## Crystals that contain sodium: maximum zone-centre phonon frequency without LO shift, minimum optical phonon frequency, density and volume per atom

The 13 crystals that contain sodium in the table come with their maximum zone-centre phonon frequency without LO shift, minimum optical phonon frequency, density and volume per atom. These are SevenNet-l3i5 results from SevenNet 0.13.0.

```
crystal,structure,"max. phonon at Γ, no LO shift (cm⁻¹)",min. optical phonon at Γ (cm⁻¹),density (g/cm³),volume per atom (Å³)
KNaNbSbO6,Pmmm,829.59,-112,4.802,12.890
NaScZr2O6,I-42m,803.49,-225,4.426,12.994
NaO,Immm,780.37,155,2.344,13.812
Na2V2S3O3,R3m,781.78,-138,3.235,14.991
Na2Nb2S3O3,R3,708.30,-44,3.700,16.873
Na7InO4,Cmmm,329.37,-83,2.693,17.459
Na2Sb2S3O3,R3,636.08,-286,3.720,19.357
KNa2TlF6,Fm-3m,486.23,-119,3.332,20.104
NaAs,P4/mmm,197.44,131,3.959,20.533
Na3LiS4,P-6m2,435.29,-44,1.992,21.270
Na2O,Pn-3m,421.80,-84,1.581,21.702
Na4ZnTe2Cl2,I4/mmm,249.77,-45,3.220,27.702
NaMn2InSe4,I-42m,190.80,50,4.095,28.563
```

Crystals with a larger volume per atom mostly have a lower maximum zone-centre phonon frequency without LO shift. KNa2TlF6 breaks the pattern when set beside Na7InO4. Its volume per atom is larger (20.104 Å³ against 17.459 Å³). Its maximum zone-centre phonon frequency without LO shift, however, is higher (486.23 cm⁻¹ against 329.37 cm⁻¹). The tendency also fails for Na2O and NaAs. Na2O has a larger volume per atom than NaAs (21.702 Å³ vs. 20.533 Å³). Its maximum zone-centre phonon frequency without LO shift, however, is higher than that of NaAs (421.80 cm⁻¹ vs. 197.44 cm⁻¹). NaMn2InSe4 has the largest volume per atom here (28.563 Å³). KNaNbSbO6 has the smallest (12.890 Å³). In this table, imaginary phonon frequencies are listed as negative numbers. Any such entry shows that the structure is unstable as given.